**Maximum gap near the Fermi level and change in volume per atom calculated for point defects in crystals that contain tin**

The table below gives the maximum gap near the Fermi level and change in volume per atom of 10 point defects in crystals that contain tin. All values were obtained from PBEsol calculations carried out in VASP.

```
crystal     crystal structure                      defect  max. gap near the Fermi level (eV)  change in volume (%)
Zn4GeSnO8               F-43m  Bi-doped, cell of 28 atoms                                0.83                  7.66
Si5SnC6                  P3m1  Bi-doped, cell of 48 atoms                                0.49                  2.70
HfSnO4                 I4_1md                     12.5% N                                0.59                  2.06
SnS2                 I4_1/amd  Cl-doped, cell of 24 atoms                                0.99                  0.34
Zn2SiSnN4                  Pc                    12.5% Al                                1.51                  0.23
BaSnO3       cubic perovskite  Ca-doped, cell of 40 atoms                                1.13                 -0.86
BaSrTiSnO6                I-4  Ni-doped, cell of 40 atoms                                2.03                 -1.15
Rb2SnCl6                Fm-3m  Ba-doped, cell of 36 atoms                                2.17                 -1.71
Cs2SnSe3                 C2/m                    8.33% Sr                                1.24                 -2.28
MgZnSnO4                 Imma  Al-doped, cell of 28 atoms                                1.91                 -3.43
```

Broadly speaking, the change in volume per atom and the maximum gap near the Fermi level move in opposite directions: where the former is larger, the latter is usually smaller. This tendency is not without exceptions. Ni-doped BaSrTiSnO6 has a larger change in volume per atom than Cs2SnSe3 with 8.33% Sr (-1.15 % against -2.28 %), yet its maximum gap near the Fermi level is larger (2.03 eV against 1.24 eV). A further exception is Ba-doped Rb2SnCl6: its change in volume per atom of -1.71 % is larger than that of Al-doped MgZnSnO4 (-3.43 %), yet its maximum gap near the Fermi level, 2.17 eV, is larger than the 1.91 eV found for Al-doped MgZnSnO4. At 2.17 eV, the maximum gap near the Fermi level of Ba-doped Rb2SnCl6 is the largest in the set. The smallest value, 0.49 eV, belongs to Bi-doped Si5SnC6.